# Formation energy, volume per atom and density calculated for crystals that contain magnesium

For 17 crystals that contain magnesium, the formation energy, volume per atom and density were computed at the MACE-MPA-0 level with MACE 0.3.16. The results are collected in the table. No calculation is required for the mean atomic mass, which is determined by the formula.

| crystal | structure | formation energy (eV/atom) | volume per atom (Å³) | density (g/cm³) | mean atomic mass (u) |
|---|---|---|---|---|---|
| MgAu2Sn2Pb | R3m | -0.261 | 25.57 | 9.339 | 144 |
| La2MgHfO6 | R-3 | -3.506 | 13.29 | 7.204 | 58 |
| Mg2AgBiO4 | Pmc2_1 | -1.612 | 14.05 | 6.345 | 54 |
| La2MgTiO6 | P4/mmm | -3.316 | 12.22 | 6.059 | 45 |
| MgZn2Cd2Se5 | C2/m | -0.591 | 21.43 | 6.003 | 77 |
| MgIn2GeO6 | P-6m2 | -1.835 | 12.32 | 5.697 | 42 |
| Mg2NiTe3 | P6_322 | -0.461 | 24.39 | 5.562 | 82 |
| MgRuO3 | R-3 | -1.711 | 10.85 | 5.309 | 35 |
| MgZn5O6 | Cm | -1.772 | 12.37 | 5.003 | 37 |
| MgZnGeO4 | Imma | -2.035 | 10.98 | 4.889 | 32 |
| Mg3Zn2O5 | I4/mmm | -2.271 | 9.89 | 4.762 | 28 |
| Mg6ZnSnSe8 | C2/m | -1.007 | 21.64 | 4.612 | 60 |
| Y3MgO | Pm-3m | -1.259 | 22.75 | 4.482 | 61 |
| LaMg | CsCl type | -0.117 | 31.16 | 4.349 | 82 |
| Mg2Al3GaO8 | C2/m | -2.874 | 9.83 | 3.950 | 23 |
| MgSiAs2 | Pna2_1 | -0.308 | 24.27 | 3.460 | 51 |
| MgCN2 | R-3m | -0.703 | 11.52 | 2.319 | 16 |

The mean atomic mass is mostly higher where the volume per atom is larger. Against this trend, the mean atomic mass of MgSiAs2 (51 u) is lower than that of MgZn2Cd2Se5 (77 u), even though the volume per atom of MgSiAs2 (24.27 Å³) is larger than that of MgZn2Cd2Se5 (21.43 Å³). For MgZn5O6 relative to La2MgTiO6, too, the tendency is not observed. With 12.37 Å³ against 12.22 Å³, the volume per atom of MgZn5O6 is larger, whereas its mean atomic mass of 37 u is lower than the value of 45 u found for La2MgTiO6. A mean volume per atom of 12.86 Å³ is found for the 10 crystals that contain oxygen, compared with 22.85 Å³ for the remainder.